Computed maximum zone-centre phonon frequency without LO shift and mean nearest-neighbour distance of selected crystals of three elements

The following table gives calculated maximum zone-centre phonon frequency without LO shift and mean nearest-neighbour distance for 17 crystals of three elements. The calculations used r2SCAN+D3(BJ) and were carried out with GPAW. Mean atomic masses are derived from the formulas and do not depend on the calculations.

| crystal | structure | mean atomic mass (u) | max. phonon at Γ, no LO shift (cm⁻¹) | mean nearest-neighbour distance (Å) |
|---|---|---|---|---|
| BPS4 | I222 | 28.3 | 741 | 1.95 |
| Ga2CS | R3m | 45.9 | 664 | 2.08 |
| AlPS4 | I222 | 31.0 | 604 | 2.09 |
| GaBP2 | P-4m2 | 35.6 | 687 | 2.11 |
| LiInS2 | P3m1 | 46.5 | 425 | 2.40 |
| LiInS2 | I-42d | 46.5 | 393 | 2.43 |
| Li2CuAs | Heusler | 38.1 | 412 | 2.56 |
| GePbBr6 | P312 | 94.9 | 215 | 2.56 |
| In2SeS | P-3m1 | 85.2 | 282 | 2.58 |
| TiPbBr6 | P312 | 91.8 | 242 | 2.58 |
| WTeSe | P-3m1 | 130.1 | 285 | 2.60 |
| Li2AuAs | Heusler | 71.4 | 362 | 2.67 |
| SnPbBr6 | P312 | 100.7 | 204 | 2.68 |
| In2TeSe | P6_3mc | 109.1 | 216 | 2.73 |
| Na4SeS | P4/mmm | 33.8 | 252 | 2.84 |
| BaNa2S2 | P-3m1 | 49.5 | 232 | 2.88 |
| K2BaS2 | P-3m1 | 55.9 | 210 | 3.09 |

- The maximum zone-centre phonon frequency without LO shift ranges from 204 cm⁻¹ for SnPbBr6 to 741 cm⁻¹ for BPS4.
- In general, a larger mean nearest-neighbour distance is accompanied by a lower maximum zone-centre phonon frequency without LO shift, with some exceptions.
- Li2AuAs and GePbBr6 run against the tendency: with a mean nearest-neighbour distance of 2.67 Å against 2.56 Å, Li2AuAs has the larger mean nearest-neighbour distance, whereas its maximum zone-centre phonon frequency without LO shift, 362 cm⁻¹ against 215 cm⁻¹, is higher.
- A further exception concerns BaNa2S2 and SnPbBr6. BaNa2S2 has the larger mean nearest-neighbour distance (2.88 Å against 2.68 Å), yet its maximum zone-centre phonon frequency without LO shift is higher (232 cm⁻¹ against 204 cm⁻¹).
- Of the crystals listed, 3 contain phosphorus. Their mean maximum zone-centre phonon frequency without LO shift is 677 cm⁻¹, against 314 cm⁻¹ for the remainder.